The table below lists gap between filled and empty levels and maximum atomic spin moment for 9 point defects in crystals that contain oxygen, all calculated with LDA+U in SIESTA 5.4.2. The crystal structures had been relaxed with PBEsol before these calculations.

| crystal | crystal structure | defect | gap between filled and empty levels (eV) | max. spin moment of an atom (μB) |
|---|---|---|---|---|
| Na2Mn3O7 | P-1 | N-doped, cell of 24 atoms | 0.13 | 2.967 |
| VCr2O6 | P4_2/mnm | Bi-doped, cell of 36 atoms | 0.00 | 2.613 |
| NaMgVO4 | Cmcm | V-on-Mg antisite, cell of 28 atoms | 0.99 | 2.425 |
| ScAlO3 | R3m | Ti-doped, cell of 35 atoms | 1.78 | 0.884 |
| ScBiO3 | R3c | Ti-doped, cell of 30 atoms | 0.34 | 0.779 |
| AlGaCu2O4 | C2/m | Al vacancy, +2.4% biaxial strain in the (10-10) plane, cell of 31 atoms | 0.00 | 0.323 |
| AlInCu2O4 | R-3m | In vacancy, cell of 31 atoms | 0.00 | 0.244 |
| YCuO2 | R-3m | Mg-doped, cell of 28 atoms | 0.00 | 0.234 |
| Li2TiGeO5 | P4/nmm | Bi-doped, cell of 36 atoms | 0.30 | 0.176 |

For these crystals, knowing the gap between filled and empty levels tells you little about the maximum atomic spin moment. If you take the 3 crystals that contain copper, their gap between filled and empty levels averages 0.00 eV, while the rest come to 0.59 eV.